Calculated values of maximum shift of a host atom, density of states near the Fermi level, outward shift of the neighbours and defect formation energy follow for 8 point defects in crystals that contain tellurium. Method: PBE+D3(BJ). Program: unnamed code.

| crystal | crystal structure | defect | max. shift of a host atom (Å) | DOS within 0.4 eV of the Fermi level (states/eV per atom) | mean outward shift of neighbours (Å) | defect formation energy (eV) |
|---|---|---|---|---|---|---|
| Pd2Te2SeS | P3m1 | Se-on-Pd antisite (next to 6 Te), cell of 36 atoms | 0.188 | 0.456 | 0.15 | 1.186 |
| Cu2TeSe | Pmm2 | Se vacancy, cell of 31 atoms | 0.795 | 0.448 | 0.12 | 1.021 |
| HfTe2 | CdI2 type | Te-on-Hf antisite, cell of 27 atoms | 0.104 | 0.272 | 0.09 | 4.490 |
| V2TeSeS2 | P3m1 | V vacancy (next to 6 S), cell of 35 atoms | 0.446 | 0.540 | -0.01 | 4.671 |
| Pt2TeSe2S | P3m1 | S-on-Se antisite (site 2 of 2), cell of 24 atoms | 0.072 | 0.286 | -0.04 | -0.066 |
| Hf2TeSe2S | P3m1 | Se-on-Te antisite, cell of 24 atoms | 0.041 | 0.159 | -0.04 | -0.770 |
| WTe2 | Pmn2_1 | Te vacancy (site 3 of 4), cell of 23 atoms | 0.537 | 0.381 | -0.04 | 3.089 |
| W2Te3Se | Pm | Se vacancy (site 1 of 2), cell of 23 atoms | 0.140 | 0.368 | -0.05 | 3.599 |

The tendency is for the maximum shift of a host atom to be larger in crystals whose density of states near the Fermi level is higher. The Se-on-Pd antisite in Pd2Te2SeS goes against this. Its density of states near the Fermi level is higher than that of the Te vacancy in WTe2 (0.456 states/eV per atom against 0.381 states/eV per atom), yet its maximum shift of a host atom is smaller (0.188 Å against 0.537 Å). The V vacancy in V2TeSeS2 has the highest density of states near the Fermi level in the table, at 0.540 states/eV per atom, and the Se-on-Te antisite in Hf2TeSe2S the lowest, at 0.159 states/eV per atom. Each defect is neutral, and its energy assumes that atoms come from or go to the pure elements.